Here 11 crystals that contain tantalum are set side by side by their bulk modulus and volume per atom. Every value was computed with SevenNet-0 using SevenNet 0.13.0.

```
crystal          structure  bulk modulus (GPa)  volume per atom (Å³)
Li2TaNbO6             Amm2                63.7                  14.7
TaNbAs2O10            P4mm               104.7                  13.5
La3Y3TaNbO14            P1               106.1                  14.4
RbLiTa2O6             Pmm2               135.6                  13.2
RbTaN2                R-3m               139.0                  15.0
TaNiSi        half-Heusler               159.0                  14.9
Zr2TaWSi4               Pm               165.9                  16.2
TaW3C2            P6_3/mmc               180.7                  12.8
ZrTaC                  R3m               193.7                  15.4
TaMo             CsCl type               235.6                  16.9
TaRuO4                Cmmm               238.2                  11.5
```

No consistent relation between the bulk modulus and the volume per atom emerges from these values. With a bulk modulus of 235.6 GPa for TaMo and 238.2 GPa for TaRuO4, the two crystals are nearly matched, but their volume per atom is not, at 16.9 Å³ and 11.5 Å³.